# Table of calculated lattice parameter a and bulk modulus: crystals of space group Fm-3m that contain oxygen

This memo collects calculated lattice parameter a and bulk modulus for 11 crystals of space group Fm-3m that contain oxygen. The calculations were run with SevenNet-l3i5 in SevenNet 0.13.0.

| crystal | a (Å) | bulk modulus (GPa) |
|---|---|---|
| LiRePb2O6 | 8.029 | 78.0 |
| Ba2ScZrO6 | 8.469 | 132.5 |
| Ba2ZrPbO6 | 8.599 | 135.3 |
| Ba2TiPbO6 | 8.385 | 137.3 |
| Ba2ScTiO6 | 8.242 | 142.3 |
| Ba2TiTaO6 | 8.191 | 143.5 |
| Ba2TiMnO6 | 8.015 | 146.9 |
| Ba2ZrNbO6 | 8.408 | 155.2 |
| La2TiZnO6 | 7.925 | 169.6 |
| Ca2TiMnO6 | 7.669 | 169.8 |
| CaTi2GeO6 | 7.772 | 190.5 |

The highest bulk modulus in the table belongs to CaTi2GeO6 (190.5 GPa), and the lowest belongs to LiRePb2O6 (78.0 GPa). In most cases, a higher bulk modulus goes together with a smaller lattice parameter a. One exception: Ba2ZrNbO6 has a higher bulk modulus than LiRePb2O6 (155.2 GPa against 78.0 GPa), while the lattice parameter a of Ba2ZrNbO6 is larger (8.408 Å against 8.029 Å). The mean bulk modulus is 116.9 GPa for the 3 crystals that contain lead, and 156.3 GPa for all the others.